### Films that contain phosphorus: ionisation energy, mean nearest-neighbour distance and minimum direct gap

The table lists the ionisation energy, mean nearest-neighbour distance and minimum direct gap of 9 films that contain phosphorus. All values were calculated with PBE in VASP.

```
crystal,crystal structure,film,ionisation energy (eV),mean nearest-neighbour distance (Å),minimum direct gap (eV)
SrCa2BiP(110),P4/mmm,12.3 Å,3.62,2.9308,0.55
In3As2P(11-20),P3m1,8.6 Å,5.01,2.6085,0.92
In5As2P3(11-20),R3m,6.4 Å,5.09,2.5923,0.88
Al2Ga2BiSbP2(11-20),–,"8 Å, Bi at the surface",4.76,2.4457,1.07
AlGa3AsP3(010),Cm,5.9 Å,5.39,2.3746,0.62
AlGa2P2N(010),Cm,3.7 Å,5.78,2.0028,2.54
Al2Ga2PN3(11-20),P3m1,8.3 Å,4.66,1.9427,0.79
LiPN2(110),I-42d,8.1 Å,6.07,1.7137,2.90
AlBPN(11-20),P3m1,6.3 Å,5.29,1.6988,1.90
```

The ionisation energy of LiPN2(110) is the highest in this set, at 6.07 eV. At the other end, SrCa2BiP(110) has an ionisation energy of 3.62 eV. Crystals with a higher ionisation energy tend to have a larger minimum direct gap. The trend is not strict.

The trend does not hold for AlGa3AsP3(010) and Al2Ga2BiSbP2(11-20). AlGa3AsP3(010) has a higher ionisation energy than Al2Ga2BiSbP2(11-20) (5.39 eV and 4.76 eV). Its minimum direct gap of 0.62 eV is still smaller than the 1.07 eV of Al2Ga2BiSbP2(11-20). The mean ionisation energy is 5.45 eV for the 4 crystals that contain nitrogen. It is 4.77 eV for all other crystals listed.